## A table of mean nearest-neighbour distance, minimum direct gap and density for crystals that contain copper

Below are the mean nearest-neighbour distance, minimum direct gap and density of 13 crystals that contain copper. None of these numbers comes from experiment. They were all calculated in VASP at the r2SCAN+rVV10 level.

| crystal | structure | mean nearest-neighbour distance (Å) | minimum direct gap (eV) | density (g/cm³) |
|---|---|---|---|---|
| CuBiO2 | Immm | 1.916 | 0.8 | 7.8 |
| CuAgHgSiSe4 | I-4 | 2.399 | 0.2 | 6.2 |
| CuBr | zinc blende | 2.436 | 0.9 | 5.4 |
| Cu7AgO4 | P2/m | 1.858 | 0.7 | 6.4 |
| ZnCuAgSiSe4 | I-4 | 2.373 | 0.7 | 5.4 |
| NaCuCl2 | R-3m | 2.603 | 2.1 | 3.5 |
| Cu4SO | P-43m | 1.885 | 1.4 | 5.3 |
| CuCl | zinc blende | 2.308 | 0.9 | 4.3 |
| CuBiO2 | Pma2 | 1.973 | 1.2 | 7.8 |
| CuCNO | Cm | 1.374 | 2.8 | 3.5 |
| CuI | P4/nmm | 2.644 | 2.0 | 6.0 |
| Cu2O | Pn-3m | 1.838 | 0.8 | 6.2 |
| CuBiO2 | P2_1/m | 1.914 | 1.3 | 8.1 |

Now compare mean nearest-neighbour distance and density. In this table there is no clear relation between them.